Results for point defects in crystals that contain arsenic: maximum shift of a host atom and maximum gap near the Fermi level

Below are calculated values of maximum shift of a host atom and maximum gap near the Fermi level for 15 point defects in crystals that contain arsenic. All calculations used PBE in GPAW 26.7.0.

```
crystal,crystal structure,defect,max. shift of a host atom (Å),max. gap near the Fermi level (eV)
LiCrAsBr,P3m1,"Cr vacancy, cell of 35 atoms",0.156,0.2
AlGa5As6,P3m1,"F interstitial, cell of 37 atoms",0.312,0.3
Ga2BAs3,Imm2,"B interstitial, cell of 31 atoms",0.779,0.4
In3AsP2,I-4m2,"As-on-In antisite (next to 4 P), cell of 30 atoms",0.029,0.4
Al3Ga5As8,P3m1,"Ga-on-Al antisite (site 3 of 3), cell of 48 atoms",0.019,0.5
AlInAs2,P-4m2,"Li interstitial, cell of 33 atoms",0.065,0.5
AlGa4As5,Cm,"As vacancy (site 1 of 5), cell of 29 atoms",0.438,0.6
GaAlAs2,P-4m2,"As interstitial, cell of 33 atoms",0.819,0.6
AlGa2As3,I-4m2,"Ga-on-Al antisite, cell of 54 atoms",0.012,0.6
Ga3BAs4,P-43m,"As-on-B antisite, cell of 32 atoms",0.432,0.6
Al4AsP3,Cm,"As-on-Al antisite (site 1 of 4), cell of 48 atoms",0.167,0.6
Na2LiGaAs2,Cmce,"Li-on-Na antisite (site 2 of 2), cell of 24 atoms",0.062,0.7
GeAsSe,–,"Ge-on-As antisite, sheet, cell of 24 atoms",0.274,1.0
AlAs,zinc blende,"Cu interstitial, cell of 55 atoms",0.081,1.1
Al2AsP,P-4m2,"P-on-As antisite, cell of 32 atoms",0.065,1.3
```

The maximum gap near the Fermi level ranges from 0.2 eV for the Cr vacancy in LiCrAsBr to 1.3 eV for the P-on-As antisite in Al2AsP. The maximum shift of a host atom does not follow the maximum gap near the Fermi level in any clear way here.